# Crystals that contain magnesium: calculated mean nearest-neighbour distance and minimum direct gap

The mean nearest-neighbour distance and minimum direct gap reported here for 12 crystals that contain magnesium are calculated values. I obtained them with vdW-DF, as implemented in SIESTA 5.4.2, and list them in the table. The mean atomic mass follows from the formula and does not depend on the calculations.

```
crystal            mean nearest-neighbour distance (Å)  minimum direct gap (eV)  mean atomic mass (u)
MgCdTe2 (P3m1)                                    2.86                     1.27                    98
MgV2O6 (C2/m)                                     1.77                     2.59                    25
MgCdS2 (P3m1)                                     2.52                     1.99                    50
MgH2 (Pbcn)                                       1.93                     4.42                     9
MgSe (rock salt)                                  2.81                     2.43                    52
MgH2 (rutile)                                     1.97                     4.91                     9
MgTiO3 (P4mm)                                     1.91                     3.15                    24
MgO (rock salt)                                   2.15                     4.39                    20
Mg2ZrTiO6 (Fm-3m)                                 2.13                     1.21                    28
Mg2C3 (Pnnm)                                      1.71                     2.62                    17
MgZrSeC (P3m1)                                    2.24                     1.18                    52
MgH2 (Pnma)                                       2.00                     3.71                     9
```

Of the crystals in the table, MgH2 (rutile) has the largest minimum direct gap, 4.91 eV, and MgZrSeC has the smallest, 1.18 eV. Crystals with a larger minimum direct gap tend to have a lower mean atomic mass, although the trend is not strict.

The trend breaks down for MgSe relative to Mg2ZrTiO6. Its minimum direct gap is larger, at 2.43 eV against 1.21 eV, but its mean atomic mass is higher, at 52 u against 28 u. Averaged over the 3 crystals that contain hydrogen, the minimum direct gap is 4.35 eV. For the other crystals the mean is 2.31 eV.